# A table of maximum atomic spin moments for crystals of four elements

I calculated the maximum atomic spin moments of 14 crystals of four elements with revPBE, using GPAW 26.7.0, and the values are collected below. All structures come from an earlier relaxation with PBEsol. Only the mean atomic mass is not a calculated quantity here, since it follows from the formula.

| crystal | structure | mean atomic mass (u) | max. spin moment of an atom (μB) |
|---|---|---|---|
| ZrVCN | P3m1 | 42.05 | 0.405 |
| Fe6CoNiB8 | Pm | 33.70 | 1.278 |
| BaZrFe2O6 | P4/mmm | 43.62 | 2.334 |
| SrCaFe2O4 | P4/mmm | 37.92 | 2.721 |
| Cr4InAuSe8 | F-43m | 82.25 | 2.777 |
| BaFe2PbO6 | P4/mmm | 55.22 | 2.896 |
| VMnAs2Br2 | Pm | 69.26 | 2.955 |
| FeGeSeS | Pmc2_1 | 59.88 | 3.101 |
| Mn2FeNi4Pd | P-4m2 | 63.36 | 3.120 |
| BaSrMn2O5 | Pmmm | 46.09 | 3.193 |
| MgCrPBr | Pmm2 | 46.79 | 3.334 |
| MnInNiCu | P4/nmm | 73.00 | 3.437 |
| VMnBi2Br2 | Pm | 113.94 | 3.804 |
| Mn2HgTe2Se | P3m1 | 107.44 | 4.287 |

As a tendency, I see a higher mean atomic mass in the crystals whose maximum atomic spin moment is larger. This does not hold for MgCrPBr and Cr4InAuSe8. With 3.334 μB against 2.777 μB, MgCrPBr has the larger maximum atomic spin moment, yet its mean atomic mass is lower: 46.79 u against 82.25 u. Taking the 6 crystals that contain manganese separately, I get a mean maximum atomic spin moment of 3.466 μB. The other crystals average 2.356 μB.